## Calculated density, lattice parameter a, minimum optical phonon frequency and maximum zone-centre phonon frequency without LO shift of crystals of space group P3m1 that contain phosphorus

The table lists the density, lattice parameter a, minimum optical phonon frequency and maximum zone-centre phonon frequency without LO shift of 15 crystals of space group P3m1 that contain phosphorus. All values come from calculations with PET-MAD-S 1.6+D3(BJ) in UPET 0.3.1.

```
crystal   density (g/cm³)  a (Å)  min. optical phonon at Γ (cm⁻¹)  max. phonon at Γ, no LO shift (cm⁻¹)
Al2BP2N             2.804  3.339                              102                                852.87
Al2PN               2.791  3.425                               91                                771.94
Al2GaP2N            3.313  3.585                               92                                607.91
Al6As5P             3.535  3.965                               46                                447.27
AlGaInP3            3.867  3.943                               58                                440.71
AlIn2P3             4.102  4.052                               51                                435.96
Al2SbP              3.509  4.079                               76                                411.96
Zn2PBr              4.341  3.960                               54                                371.87
Ga6As5P             5.177  3.947                               39                                360.96
GaInP2              4.523  3.981                               65                                359.72
YGaP2               3.618  4.087                               35                                356.62
In6As5P             5.500  4.258                               28                                312.72
Mg3SbP              3.383  4.327                              122                                311.95
In3SbAsP            5.448  4.334                               36                                306.31
HfPI                6.883  3.842                               85                                299.64
```

The table shows a tendency for the lattice parameter a to be smaller when the maximum zone-centre phonon frequency without LO shift is higher. Al2SbP runs against this trend. Its maximum zone-centre phonon frequency without LO shift is higher than that of HfPI (411.96 cm⁻¹ against 299.64 cm⁻¹), yet its lattice parameter a is larger (4.079 Å against 3.842 Å).

No crystal here exceeds In3SbAsP in lattice parameter a (4.334 Å), and none falls below Al2BP2N (3.339 Å). In the series Al6As5P 3.965 Å, Ga6As5P 3.947 Å, In6As5P 4.258 Å, one element moves down its group of the periodic table, but the lattice parameter a does not change in one direction throughout.